Longitudinal speed of sound, heat capacity at 300 K, elastic constant C33 and elastic constant C12 of crystals that contain tungsten

Using UPET 0.3.1 with PET-OMAD-S, longitudinal speed of sound, heat capacity at 300 K, elastic constant C33 and elastic constant C12 were calculated for 9 crystals that contain tungsten. The table gives the results.

<table>
<tr><th>crystal</th><th>structure</th><th>longitudinal speed of sound (km/s)</th><th>isobaric heat capacity at 300 K (J/(K·mol of atoms))</th><th>C33 (GPa)</th><th>C12 (GPa)</th></tr>
<tr><td>BaWO4</td><td>I4_1/a</td><td>3.799</td><td>20</td><td>81.07</td><td>57</td></tr>
<tr><td>Al5W</td><td>P6_322</td><td>6.847</td><td>22</td><td>288.99</td><td>67</td></tr>
<tr><td>WPbO4</td><td>I4_1/a</td><td>3.442</td><td>20</td><td>88.78</td><td>69</td></tr>
<tr><td>CaWO4</td><td>I4_1/a</td><td>4.389</td><td>19</td><td>127.90</td><td>70</td></tr>
<tr><td>NbW2</td><td>I4/mmm</td><td>4.813</td><td>24</td><td>354.86</td><td>180</td></tr>
<tr><td>WAs</td><td>I4_1md</td><td>4.804</td><td>23</td><td>249.44</td><td>204</td></tr>
<tr><td>TaW2N3</td><td>R32</td><td>5.935</td><td>20</td><td>622.23</td><td>206</td></tr>
<tr><td>CuW</td><td>P4/nmm</td><td>4.585</td><td>24</td><td>343.36</td><td>223</td></tr>
<tr><td>TaWN</td><td>P4/nmm</td><td>5.608</td><td>21</td><td>561.86</td><td>295</td></tr>
</table>

The elastic constant C33 mostly follows the longitudinal speed of sound: the higher the one, the higher the other, with some exceptions. Al5W and NbW2 go against this: Al5W has the higher longitudinal speed of sound (6.847 km/s against 4.813 km/s), yet its elastic constant C33 is lower, 288.99 GPa against 354.86 GPa. Of all entries, TaW2N3 has the highest elastic constant C33 (622.23 GPa) and BaWO4 the lowest (81.07 GPa).